# Crystals that contain nickel: net spin moments per atom

Listed below are 11 crystals that contain nickel together with their net spin moments per atom. The values come from AM05 calculations performed in SIESTA. Before these calculations, all structures were relaxed with PBE. The mean atomic mass column follows from the formula of each crystal and is included for reference.

| crystal | structure | mean atomic mass (u) | net moment per atom (μB) |
|---|---|---|---|
| NiCu2Se3 | P-6m2 | 70.45 | 0.00 |
| MnNiO2 | P3m1 | 36.41 | 1.49 |
| NiPt3 | Cu3Au type | 160.98 | 0.00 |
| LiNi3C | Pm-3m | 39.01 | 0.00 |
| Fe3Ni4Pd4Pt | Pmm2 | 85.26 | 1.13 |
| CoNiO2 | Pmmm | 37.41 | 0.00 |
| NiCuRh2F12 | P-1 | 34.75 | 0.31 |
| NiPt | P4/mmm | 126.89 | 0.52 |
| Fe3NiPt | P2/c | 84.26 | 1.81 |
| V8CoNi3 | Pm-3m | 53.55 | 0.01 |
| CoNiCuRh | Cm | 71.02 | 0.80 |

The net spin moment per atom and the mean atomic mass appear to be unrelated for the crystals considered here.

Calculations of this kind do not show whether all of these crystals can be made, and some of them exist only on paper.